## Computed distance to the site's neighbours and change in volume per atom for point defects in crystals that contain tin

For 9 point defects in crystals that contain tin we calculated the distance to the site's neighbours and change in volume per atom with PBEsol, using the unnamed plane-wave code. The results are collected in the table below.

| crystal | crystal structure | defect | mean distance to neighbours (Å) | change in volume (%) |
|---|---|---|---|---|
| Cu2ZnSnSe4 | I-4 | Ga-doped, cell of 32 atoms | 2.456 | 2.228 |
| CuAuSn2 | P-6m2 | Pb-doped, cell of 32 atoms | 2.916 | 0.629 |
| Si3GeSn4 | R3m | 6.25% In, +1% biaxial strain in the (0001) plane | 2.728 | 0.602 |
| Sn3Te2Se | P-3m1 | N-doped, cell of 24 atoms | 2.820 | -1.782 |
| SiGeSn | P3m1 | Al-doped, cell of 24 atoms | 2.452 | -1.989 |
| Si2Ge3Sn | I-4m2 | 25% Ga, +1% biaxial strain in the (001) plane | 2.458 | 1.109 |
| Ge7SnC4 | Cm | 12.5% Ga | 2.331 | 4.857 |
| Si4GeSnC4 | I-4 | Ga-doped, cell of 40 atoms | 2.290 | 0.200 |
| ZnIn2SnAs4 | I-42m | Ge-doped, cell of 32 atoms | 2.574 | 0.005 |

The change in volume per atom gives no useful indication of the distance to the site's neighbours for the crystals listed here. Pb-doped CuAuSn2 shows the largest distance to the site's neighbours (2.916 Å) and Ga-doped Si4GeSnC4 the smallest (2.290 Å). Averaged over the 5 crystals that contain germanium, the distance to the site's neighbours is 2.452 Å. For the other crystals the mean is 2.692 Å.